## Mean nearest-neighbour distance and effective electron mass across crystals that contain tantalum

Listed here are 8 crystals that contain tantalum together with their mean nearest-neighbour distance and effective electron mass, each obtained from an r2SCAN calculation in VASP.

```
crystal                mean nearest-neighbour distance (Å)  electron mass (mₑ)
LaTaSe4 (Cmc2_1)                                    2.5888                0.46
Na3TaO8 (I-42m)                                     1.7632                1.74
BaSrTaAlO6 (F-43m)                                  2.1189                0.88
TaGaPt (half-Heusler)                               2.6069                0.22
TaPb2BiO6 (C2/m)                                    2.1331                0.46
LiTaSe3 (R3c)                                       2.4804                0.47
TaN (I4_1md)                                        2.2181                0.47
LuScTa2O8 (Cm)                                      1.9519                1.00
```

Crystals with a larger effective electron mass tend to have a smaller mean nearest-neighbour distance, though the trend is not strict. Not every pair follows it, however. For LiTaSe3 the effective electron mass is 0.47 mₑ and for TaPb2BiO6 it is 0.46 mₑ, so LiTaSe3 has the larger effective electron mass, but its mean nearest-neighbour distance of 2.4804 Å is larger than the 2.1331 Å found for TaPb2BiO6. The largest mean nearest-neighbour distance in the set belongs to TaGaPt (2.6069 Å), and the smallest belongs to Na3TaO8 (1.7632 Å).